**Calculated values of lattice parameter c and band gap for crystals of space group P3_121**

The lattice parameter c and band gap of 6 crystals of space group P3_121 are listed in the table below. All values were calculated with PBEsol in CP2K 2026.2.

| crystal | c (Å) | band gap (eV) |
|---|---|---|
| SnO2 | 6.29 | 1.530 |
| TiO2 | 6.28 | 3.346 |
| Te | 5.99 | 0.000 |
| GeO2 | 5.73 | 3.075 |
| Se | 5.16 | 0.289 |
| S | 4.43 | 1.584 |

The band gap is largest for TiO2 (3.346 eV) and smallest for Te (0.000 eV). When the crystals are compared by band gap, no consistent pattern in the lattice parameter c emerges. The 3 crystals that contain oxygen have a mean band gap of 2.650 eV, compared with 0.624 eV for the remaining crystals.